## Density of states near the Fermi level and work function computed for films that contain tin

Calculations with PBE+D3(BJ) in GPAW yielded the density of states near the Fermi level and work function of 14 films that contain tin, which are listed below. The crystal structures had previously been relaxed with PBEsol.

| crystal | crystal structure | film | DOS within 0.2 eV of the Fermi level (states/eV per atom) | work function (eV) |
|---|---|---|---|---|
| Li2AgSn2(001) | I4_1/amd | 5.0 Å | 0.643 | 3.4 |
| ZnSnBi2(11-20) | R3m | 6.9 Å | 0.583 | 4.3 |
| Cu3AuSn4(10-10) | P-3m1 | 7.2 Å | 0.527 | 4.1 |
| CdSnBiSb(11-20) | R3m | 7.0 Å | 0.525 | 4.4 |
| Al2Sn(0001) | P6_222 | 13.0 Å | 0.461 | 3.9 |
| Sr2SnSbP2(100) | – | 9 Å, Sb at the surface | 0.453 | 3.6 |
| Sr2CdSnP2(100) | – | 9 Å, Cd at the surface | 0.442 | 3.6 |
| InAuSn(0001) | R-3m | 15.3 Å | 0.408 | 4.1 |
| SrSnP(100) | – | 9 Å, Sn at the surface | 0.332 | 3.4 |
| SnGeSiC(11-20) | P3m1 | 5.6 Å | 0.324 | 4.8 |
| Cu2AuSn(001) | Cmcm | 8.8 Å | 0.288 | 4.4 |
| ZnSnSb2(001) | P-4m2 | 18.8 Å | 0.276 | 4.3 |
| Sr2GaSnP2(100) | – | 9 Å, Ga at the surface | 0.260 | 3.1 |
| Mg2Sn(110) | antifluorite | 14.3 Å | 0.051 | 3.7 |

No clear relation between the density of states near the Fermi level and the work function is apparent in these data.